Films that contain barium and their computed ionisation energy, electron affinity, mean nearest-neighbour distance and minimum direct gap

The table below lists 16 films that contain barium together with their ionisation energy, electron affinity, mean nearest-neighbour distance and minimum direct gap, all of which were calculated with PBE in GPAW 26.7.0.

<table>
<tr><th>crystal</th><th>crystal structure</th><th>film</th><th>ionisation energy (eV)</th><th>electron affinity (eV)</th><th>mean nearest-neighbour distance (Å)</th><th>minimum direct gap (eV)</th></tr>
<tr><td>BaSnF6(11-20)</td><td>R-3</td><td>7.6 Å</td><td>9.33</td><td>4.03</td><td>2.087</td><td>5.3</td></tr>
<tr><td>BaCd2Sb2(10-11)</td><td>P-3m1</td><td>3.7 Å</td><td>3.93</td><td>3.25</td><td>2.981</td><td>1.0</td></tr>
<tr><td>BaSeS(010)</td><td>Cc</td><td>9.9 Å</td><td>4.37</td><td>3.14</td><td>2.561</td><td>1.2</td></tr>
<tr><td>BaCeO2F2(11-20)</td><td>R3m</td><td>4.1 Å</td><td>5.16</td><td>3.02</td><td>2.260</td><td>2.2</td></tr>
<tr><td>Ba2AgAuBi2(11-20)</td><td>P-6m2</td><td>5.0 Å</td><td>3.58</td><td>2.86</td><td>2.962</td><td>0.7</td></tr>
<tr><td>BaGa2As2(010)</td><td>P2_1/c</td><td>5.1 Å</td><td>3.41</td><td>2.68</td><td>2.596</td><td>1.0</td></tr>
<tr><td>Ba2LaTaO6(010)</td><td>C2/m</td><td>12.3 Å</td><td>4.89</td><td>2.56</td><td>2.174</td><td>2.3</td></tr>
<tr><td>Ba3Zn2As4(010)</td><td>C2/m</td><td>4.5 Å</td><td>2.69</td><td>2.28</td><td>2.689</td><td>0.5</td></tr>
<tr><td>Ba2Sn(010)</td><td>Pnma</td><td>11.4 Å</td><td>2.44</td><td>2.23</td><td>3.475</td><td>0.2</td></tr>
<tr><td>BaBrCl(100)</td><td>P4/nmm</td><td>4.9 Å</td><td>7.38</td><td>2.20</td><td>3.128</td><td>5.3</td></tr>
<tr><td>BaPbSeS(11-20)</td><td>R3m</td><td>9.0 Å</td><td>4.12</td><td>2.17</td><td>2.845</td><td>2.1</td></tr>
<tr><td>BaTe(110)</td><td>rock salt</td><td>5.0 Å</td><td>4.48</td><td>2.11</td><td>3.324</td><td>2.5</td></tr>
<tr><td>BaSe(001)</td><td>rock salt</td><td>6.7 Å</td><td>4.21</td><td>2.06</td><td>3.218</td><td>2.1</td></tr>
<tr><td>BaSrF4(11-20)</td><td>R-3m</td><td>4.3 Å</td><td>6.88</td><td>1.15</td><td>2.452</td><td>5.7</td></tr>
<tr><td>BaF2(111)</td><td>fluorite</td><td>14.5 Å</td><td>7.23</td><td>1.13</td><td>2.685</td><td>6.1</td></tr>
<tr><td>Ba2Sr3O5(001)</td><td>–</td><td>13 Å, Ba at the surface</td><td>2.28</td><td>1.02</td><td>2.570</td><td>1.5</td></tr>
</table>

The table suggests that the ionisation energy follows the minimum direct gap in the same direction, so that a larger minimum direct gap generally goes along with a higher ionisation energy. Compare Ba2Sr3O5(001) with Ba2AgAuBi2(11-20): Ba2Sr3O5(001) has the larger minimum direct gap, 1.5 eV against 0.7 eV, while its ionisation energy of 2.28 eV is lower than the 3.58 eV of Ba2AgAuBi2(11-20).

The minimum direct gap ranges from 0.2 eV for Ba2Sn(010) up to 6.1 eV for BaF2(111), so these two crystals mark the smallest and the largest minimum direct gap in the table. Averaged over the 4 crystals that contain fluorine, the minimum direct gap comes to 4.8 eV. The remaining crystals give a mean of 1.7 eV.